# Table of band gap and width of the top valence band for crystals that contain iodine

We calculated the band gap and width of the top valence band of 15 crystals that contain iodine with PBEsol. The calculations were run in the unnamed plane-wave code. The results are in the table. The mean atomic mass is not a calculated result. It follows from the formula.

```
crystal	band gap (eV)	top valence band width (eV)	mean atomic mass (u)
AgI (rock salt)	0.38	2.8	117.39
AgI (zinc blende)	1.20	1.9	117.39
Ag3SI (Pm-3m)	0.71	1.7	96.51
CuI (zinc blende)	1.17	1.7	95.22
CdI2 (CdI2 type)	2.17	1.5	122.07
AgI (wurtzite)	1.23	1.5	117.39
CuI (wurtzite)	1.22	1.5	95.22
NaI (rock salt)	3.60	1.0	74.95
SbSI (Pnma)	1.55	0.9	93.57
CrI3 (BiI3 type)	0.94	0.9	108.17
TlSnI3 (Cmcm)	1.37	0.8	140.76
KI (rock salt)	3.87	0.6	83.00
KI (NiAs type)	3.78	0.6	83.00
Rb2NaScI6 (Fm-3m)	2.19	0.4	100.03
KI (zinc blende)	3.97	0.1	83.00
```

The band gap is largest for KI (zinc blende), at 3.97 eV. It is smallest for AgI (rock salt), at 0.38 eV. There is a trend in the table. Crystals with a larger band gap tend to have a smaller width of the top valence band. The trend does not hold for CdI2 and CrI3. CdI2 has a band gap of 2.17 eV and CrI3 one of 0.94 eV. Still, the width of the top valence band of CdI2 is larger: 1.5 eV against 0.9 eV. The band gap of CdI2 (2.17 eV) is close to that of Rb2NaScI6 (2.19 eV). The width of the top valence band is not close, though. It is 1.5 eV for CdI2 and 0.4 eV for Rb2NaScI6. With PBEsol, the calculated band gap is usually smaller than the measured one.